In this section we look at 9 crystals that contain hafnium, whose band gap, volume per atom, effective electron mass and density were calculated with PBE+U in SIESTA 5.4.2 and are given in the table below.

```json
[
  {"crystal": "HfTiO4", "structure": "Pmc2_1", "band gap (eV)": 2.90, "volume per atom (Å³)": 19.07, "electron mass (mₑ)": 1.66, "density (g/cm³)": 4.213},
  {"crystal": "HfSi2SnO8", "structure": "Immm", "band gap (eV)": 1.91, "volume per atom (Å³)": 10.45, "electron mass (mₑ)": 0.31, "density (g/cm³)": 6.372},
  {"crystal": "SrCaHf2O6", "structure": "P4/mmm", "band gap (eV)": 3.64, "volume per atom (Å³)": 14.04, "electron mass (mₑ)": 0.49, "density (g/cm³)": 6.868},
  {"crystal": "SrCaHf2O6", "structure": "Imm2", "band gap (eV)": 4.06, "volume per atom (Å³)": 13.58, "electron mass (mₑ)": 0.66, "density (g/cm³)": 7.100},
  {"crystal": "HfGeO4", "structure": "Cmmm", "band gap (eV)": 1.21, "volume per atom (Å³)": 11.45, "electron mass (mₑ)": 0.30, "density (g/cm³)": 7.616},
  {"crystal": "BaSrHf2O6", "structure": "Cmmm", "band gap (eV)": 3.54, "volume per atom (Å³)": 14.50, "electron mass (mₑ)": 0.48, "density (g/cm³)": 7.762},
  {"crystal": "Zr2HfPb3O9", "structure": "Amm2", "band gap (eV)": 2.62, "volume per atom (Å³)": 14.88, "electron mass (mₑ)": 0.33, "density (g/cm³)": 8.381},
  {"crystal": "Hf2TiPb3O9", "structure": "P3m1", "band gap (eV)": 2.78, "volume per atom (Å³)": 14.06, "electron mass (mₑ)": 0.32, "density (g/cm³)": 9.217},
  {"crystal": "HfNF", "structure": "half-Heusler", "band gap (eV)": 3.85, "volume per atom (Å³)": 11.63, "electron mass (mₑ)": 1.17, "density (g/cm³)": 10.068}
]
```

We can see a general tendency here: where the band gap is larger, the effective electron mass is mostly larger as well. SrCaHf2O6 (P4/mmm) is one case that doesn't fit. Its band gap of 3.64 eV is larger than the 2.90 eV of HfTiO4. Its effective electron mass of 0.49 mₑ is smaller than the 1.66 mₑ of HfTiO4. Among the crystals, 3 contain strontium. Their band gap averages 3.75 eV, and that of the others averages 2.54 eV. We should keep in mind that such calculations say nothing about whether every one of these crystals can be made. Some of them are known only on paper.